Results for crystals that contain carbon: mean nearest-neighbour distance and formation energy

The following table gives calculated values of the mean nearest-neighbour distance and formation energy for 6 crystals that contain carbon. All calculations were carried out with N12 in VASP.

| crystal | structure | mean nearest-neighbour distance (Å) | formation energy (eV/atom) |
|---|---|---|---|
| Zr2NbSiC4 | P3m1 | 2.01 | 0.0801 |
| Ti2NbSiC4 | P3m1 | 1.96 | 0.0296 |
| Hf2NbSiC4 | P3m1 | 2.01 | 0.0260 |
| Ta6C5 | C2/m | 2.13 | -0.7426 |
| Ti6C5 | C2/m | 2.06 | -0.8327 |
| Zr6C5 | C2/m | 2.25 | -0.8501 |

The formation energy ranged from -0.8501 eV/atom for Zr6C5 to 0.0801 eV/atom for Zr2NbSiC4. In most cases, a crystal with a higher formation energy than another had a smaller mean nearest-neighbour distance. This did not hold for Zr2NbSiC4 and Ti2NbSiC4. The formation energy of Zr2NbSiC4 was higher (0.0801 eV/atom against 0.0296 eV/atom), while its mean nearest-neighbour distance was larger (2.01 Å against 1.96 Å). For the 3 crystals that contain niobium, the mean formation energy was 0.0452 eV/atom. For the rest of the table it was -0.8085 eV/atom.